# Calculated values of mean nearest-neighbour distance, maximum zone-centre phonon frequency without LO shift and formation energy, crystals that contain palladium

Values of mean nearest-neighbour distance, maximum zone-centre phonon frequency without LO shift and formation energy were calculated for 16 crystals that contain palladium using PET-OMat-S in UPET 0.3.1 and are tabulated here.

```json
[
  {"crystal": "Pd2Pt6Si7Ge (Pm)", "mean nearest-neighbour distance (Å)": 2.44, "max. phonon at Γ, no LO shift (cm⁻¹)": 401, "formation energy (eV/atom)": -0.616},
  {"crystal": "PdPtSi2 (Pm)", "mean nearest-neighbour distance (Å)": 2.44, "max. phonon at Γ, no LO shift (cm⁻¹)": 395, "formation energy (eV/atom)": -0.605},
  {"crystal": "Pd4Si3Ge (Pm)", "mean nearest-neighbour distance (Å)": 2.47, "max. phonon at Γ, no LO shift (cm⁻¹)": 352, "formation energy (eV/atom)": -0.501},
  {"crystal": "PdPtSiSn (Pmc2_1)", "mean nearest-neighbour distance (Å)": 2.48, "max. phonon at Γ, no LO shift (cm⁻¹)": 353, "formation energy (eV/atom)": -0.488},
  {"crystal": "Na2PdAs2 (Cmcm)", "mean nearest-neighbour distance (Å)": 2.73, "max. phonon at Γ, no LO shift (cm⁻¹)": 276, "formation energy (eV/atom)": -0.423},
  {"crystal": "NiPdIrSi6 (Imm2)", "mean nearest-neighbour distance (Å)": 2.39, "max. phonon at Γ, no LO shift (cm⁻¹)": 383, "formation energy (eV/atom)": -0.362},
  {"crystal": "LiY3Mg2Pd2 (R-3m)", "mean nearest-neighbour distance (Å)": 2.88, "max. phonon at Γ, no LO shift (cm⁻¹)": 368, "formation energy (eV/atom)": -0.310},
  {"crystal": "Al4CuPd (P4/mmm)", "mean nearest-neighbour distance (Å)": 2.54, "max. phonon at Γ, no LO shift (cm⁻¹)": 335, "formation energy (eV/atom)": -0.268},
  {"crystal": "In3Au2Pd (R3m)", "mean nearest-neighbour distance (Å)": 2.76, "max. phonon at Γ, no LO shift (cm⁻¹)": 157, "formation energy (eV/atom)": -0.223},
  {"crystal": "Pd2Sb2PI (P2_1)", "mean nearest-neighbour distance (Å)": 2.61, "max. phonon at Γ, no LO shift (cm⁻¹)": 264, "formation energy (eV/atom)": -0.218},
  {"crystal": "In4CoPd (P4/mmm)", "mean nearest-neighbour distance (Å)": 2.71, "max. phonon at Γ, no LO shift (cm⁻¹)": 178, "formation energy (eV/atom)": -0.154},
  {"crystal": "Co2AuPdGe4 (Pm)", "mean nearest-neighbour distance (Å)": 2.43, "max. phonon at Γ, no LO shift (cm⁻¹)": 263, "formation energy (eV/atom)": -0.144},
  {"crystal": "MnFePd9Pt (P3m1)", "mean nearest-neighbour distance (Å)": 2.73, "max. phonon at Γ, no LO shift (cm⁻¹)": 218, "formation energy (eV/atom)": -0.136},
  {"crystal": "MnNi6Pd (P4/mmm)", "mean nearest-neighbour distance (Å)": 2.52, "max. phonon at Γ, no LO shift (cm⁻¹)": 272, "formation energy (eV/atom)": -0.037},
  {"crystal": "In4Cu7Pd (P-3m1)", "mean nearest-neighbour distance (Å)": 2.65, "max. phonon at Γ, no LO shift (cm⁻¹)": 183, "formation energy (eV/atom)": -0.024},
  {"crystal": "CoNi2Pd (R3m)", "mean nearest-neighbour distance (Å)": 2.50, "max. phonon at Γ, no LO shift (cm⁻¹)": 279, "formation energy (eV/atom)": 0.074}
]
```

Crystals with a higher formation energy tend to have a lower maximum zone-centre phonon frequency without LO shift, though not without exception. CoNi2Pd is an exception to this: its formation energy is higher than that of In3Au2Pd (0.074 eV/atom against -0.223 eV/atom), yet its maximum zone-centre phonon frequency without LO shift is higher (279 cm⁻¹ against 157 cm⁻¹). Of the crystals in the table, CoNi2Pd has the highest formation energy, at 0.074 eV/atom, and Pd2Pt6Si7Ge has the lowest formation energy, at -0.616 eV/atom. The 5 crystals that contain silicon have a mean formation energy of -0.514 eV/atom, against -0.169 eV/atom for the others.